Calculations with PBEsol in VASP gave the mean nearest-neighbour distance and work function of the 15 films that contain nickel in this table.

```
crystal          crystal structure                     film  mean nearest-neighbour distance (Å)  work function (eV)
Ni2PdSb4(001)                 C2/m                    5.3 Å                                2.574                4.39
ZnInNiSn(10-10)                  –   7 Å, In at the surface                                2.513                3.93
Al2Ni(100)                       –  13 Å, Al at the surface                                2.485                4.46
Ni3Pt2(001)                   C2/m                    4.1 Å                                2.473                5.05
Ni3Ru(100)                    Pmmn                    8.2 Å                                2.459                5.24
Fe3Ni2Pt(100)                 Cmmm                    7.2 Å                                2.446                4.83
AlNi(11-20)                   R-3m                    8.1 Å                                2.429                4.35
Al2NiCu(100)                  Imm2                    4.1 Å                                2.421                4.57
Cr5Ni2(001)                      –  10 Å, Ni at the surface                                2.406                4.95
NiPdGe(100)                 Pmn2_1                    7.8 Å                                2.406                4.85
LaNi2Si2(100)               I4/mmm                    8.2 Å                                2.402                3.80
CaCoNiAs2(100)               I-4m2                    8.0 Å                                2.394                4.29
Fe2Ni(10-11)             CdI2 type                    9.9 Å                                2.384                4.98
Ni2Si(111)            antifluorite                    9.1 Å                                2.245                4.69
Ni2P(10-10)                  P-62m                   10.1 Å                                2.202                5.05
```

No clear link between mean nearest-neighbour distance and work function appears in these data. The largest work function belongs to Ni3Ru(100), at 5.24 eV, and the smallest work function to LaNi2Si2(100), at 3.80 eV. NiPdGe(100) and LaNi2Si2(100) have nearly the same mean nearest-neighbour distance (2.406 Å and 2.402 Å), but their work function differs clearly: 4.85 eV against 3.80 eV.